We calculated the minimum direct gap and mean nearest-neighbour distance of 10 crystals of three elements with PBE, running the calculations in SIESTA. The table gathers the results. Note the difference in origin: the mean atomic mass follows from the formula, not from the calculations.

| crystal | structure | minimum direct gap (eV) | mean nearest-neighbour distance (Å) | mean atomic mass (u) |
|---|---|---|---|---|
| Ga2HgTe4 | I-4 | 0.74 | 2.7190 | 121.49 |
| NaBeAs | P6_3/mmc | 1.70 | 2.5329 | 35.64 |
| Y2SO2 | P-3m1 | 3.43 | 2.3971 | 48.37 |
| Sr4PtO6 | R-3c | 2.08 | 2.2729 | 58.32 |
| RbScF4 | P4/mbm | 6.11 | 2.1903 | 34.40 |
| PbTiO3 | cubic perovskite | 1.65 | 2.1480 | 60.61 |
| Mg2Zn3O5 | R3m | 1.47 | 1.9985 | 32.47 |
| Ga5InN6 | Cm | 1.08 | 1.9852 | 45.62 |
| ScAl3N4 | Cm | 3.71 | 1.9288 | 22.74 |
| Si2GeC3 | P6_3mc | 3.23 | 1.9148 | 27.47 |

For mean nearest-neighbour distance, the table runs from 1.9148 Å for Si2GeC3 up to 2.7190 Å for Ga2HgTe4. As a rough rule, crystals with a higher mean atomic mass also tend to have a larger mean nearest-neighbour distance. The trend breaks for PbTiO3 and NaBeAs: PbTiO3 has a higher mean atomic mass (60.61 u, against 35.64 u for NaBeAs), but the mean nearest-neighbour distance of PbTiO3 is smaller, at 2.1480 Å against 2.5329 Å. Judging by mean atomic mass alone, you might expect the trend to hold for Ga5InN6 and RbScF4, since Ga5InN6 has the higher mean atomic mass (45.62 u against 34.40 u). It does not hold here either: the mean nearest-neighbour distance of Ga5InN6, 1.9852 Å, is smaller than the 2.1903 Å found for RbScF4.